Crystals of two elements: elastic constant C44 and Young's modulus

This table gives calculated values of elastic constant C44 and Young's modulus for 9 crystals of two elements. The calculations were done with revPBE in the unnamed code.

| crystal | C44 (GPa) | Young's modulus (GPa) |
|---|---|---|
| TiN (rock salt) | 162.94 | 445.8 |
| AlP (wurtzite) | 37.74 | 114.5 |
| FeIr3 (Cu3Au type) | 192.21 | 393.1 |
| HfIr3 (Cu3Au type) | 200.65 | 381.0 |
| ScIr3 (Cu3Au type) | 160.71 | 287.4 |
| ZrIr3 (Cu3Au type) | 194.30 | 374.4 |
| CoSi2 (fluorite) | 84.78 | 171.7 |
| InN (rock salt) | 115.19 | 226.1 |
| AlAs (wurtzite) | 31.90 | 96.2 |

As a rule, crystals with a higher Young's modulus also have a higher elastic constant C44, though there are exceptions. Compared with HfIr3, TiN has the higher Young's modulus (445.8 GPa against 381.0 GPa), yet its elastic constant C44 of 162.94 GPa is lower than the 200.65 GPa of HfIr3. Splitting the table in two is useful here: the 4 crystals that contain iridium average 359.0 GPa in Young's modulus, and the others average 210.9 GPa. The highest Young's modulus in this table is that of TiN, 445.8 GPa, while the lowest is that of AlAs, 96.2 GPa.